Results for crystals that contain cadmium: density, product of resistivity and mean free path and formation energy

The following table holds calculated values of the density, product of resistivity and mean free path and formation energy for 10 crystals that contain cadmium. The calculations were done with r2SCAN in the unnamed plane-wave code. No calculation was needed for the mean atomic mass, since it follows from the formula.

```
crystal   structure  mean atomic mass (u)  density (g/cm³)  resistivity × mean free path (×10⁻¹⁶ Ω m²)  formation energy (eV/atom)
CdSi2     CdI2 type                  56.2             4.69                                      15.235                       0.303
LiCd2P2      I4/mmm                  58.7             4.64                                      17.952                      -0.053
SrCdSi        P-6m2                  76.0             4.66                                      32.272                      -0.398
Zn2CdCu      P4/mmm                  76.7             8.52                                      11.054                       0.014
InCd2N         R-3m                  88.4             7.82                                      17.497                       0.335
SrCd      CsCl type                 100.0             5.04                                      13.811                      -0.345
LaCd2Ge2      P-3m1                 101.8             6.75                                      16.119                      -0.433
CdAg2          R-3m                 109.4             9.93                                      10.204                      -0.016
CdAg      CsCl type                 110.1             9.79                                       9.023                      -0.064
La2CdCu      P4/mmm                 113.4             6.96                                      14.705                      -0.241
```

The product of resistivity and mean free path is largest for SrCdSi (32.272 ×10⁻¹⁶ Ω m²) and smallest for CdAg (9.023 ×10⁻¹⁶ Ω m²). A tendency can be seen for the density to be lower where the product of resistivity and mean free path is larger. An exception is seen with InCd2N and SrCd: InCd2N has the larger product of resistivity and mean free path (17.497 ×10⁻¹⁶ Ω m² against 13.811 ×10⁻¹⁶ Ω m²), yet its density (7.82 g/cm³) is higher than that of SrCd (5.04 g/cm³).